Computed minimum direct gaps for crystals of space group R-3

Using WC in Quantum ESPRESSO, minimum direct gaps were calculated for 11 crystals of space group R-3, and the table gives the results. The crystal structures were relaxed beforehand with another method, r2SCAN. The mean atomic mass is not a result of the calculations but follows directly from the formula.

\begin{tabular}{lrr}
\hline
crystal & mean atomic mass (u) & minimum direct gap (eV) \\
\hline
LiAsF6 & 24 & 5.658 \\
LiAlC2O6 & 15 & 5.317 \\
KAlC2O6 & 19 & 5.017 \\
RbAlC2O6 & 23 & 4.903 \\
CsAlC2O6 & 28 & 4.835 \\
Ca3WO6 & 40 & 3.381 \\
Sr3WO6 & 54 & 3.273 \\
ScSbO3 & 43 & 2.918 \\
ZnGeO3 & 37 & 2.577 \\
BiSbO3 & 76 & 2.420 \\
LiAsCl6 & 37 & 1.266 \\
\hline
\end{tabular}

Of the crystals in the table, LiAsF6 has the largest minimum direct gap, 5.658 eV, and LiAsCl6 the smallest minimum direct gap, 1.266 eV. As a rule, a higher mean atomic mass goes with a smaller minimum direct gap in this table. Compare Sr3WO6 with LiAsCl6: Sr3WO6 has the higher mean atomic mass, 54 u against 37 u, and still its minimum direct gap (3.273 eV) is larger than that of LiAsCl6 (1.266 eV).